Crystals of space group P3m1: mean nearest-neighbour distance, elastic constant C12 and elastic constant C11 from calculation

For each of 9 crystals of space group P3m1, the following table gives the mean nearest-neighbour distance, elastic constant C12 and elastic constant C11 as calculated with PET-OMAD-S in UPET 0.3.1. These calculations do not establish that all of the crystals can be made, and some of them exist only on paper.

| crystal | mean nearest-neighbour distance (Å) | C12 (GPa) | C11 (GPa) |
|---|---|---|---|
| LuYGaN3 | 2.2752 | 152 | 289.02 |
| CdGeN2 | 1.9220 | 83 | 172.84 |
| AlIn5As3P3 | 2.5369 | 42 | 107.25 |
| Zn2TeS | 2.4218 | 44 | 98.02 |
| Zn3CdSe2S2 | 2.4003 | 48 | 96.30 |
| MgCu2SeS2 | 2.2995 | 65 | 95.11 |
| Cd2HgS3 | 2.5271 | 50 | 86.82 |
| In8Sb4As3P | 2.6614 | 36 | 73.40 |
| CdHgTeS | 2.6101 | 43 | 62.38 |

In most cases, a larger mean nearest-neighbour distance goes together with a lower elastic constant C11. This does not hold for AlIn5As3P3 compared with MgCu2SeS2. With a larger mean nearest-neighbour distance, 2.5369 Å versus 2.2995 Å, AlIn5As3P3 nonetheless has a higher elastic constant C11, 107.25 GPa versus 95.11 GPa. Despite nearly equal mean nearest-neighbour distance (2.2752 Å for LuYGaN3, 2.2995 Å for MgCu2SeS2), these two crystals differ clearly in elastic constant C11 (289.02 GPa and 95.11 GPa).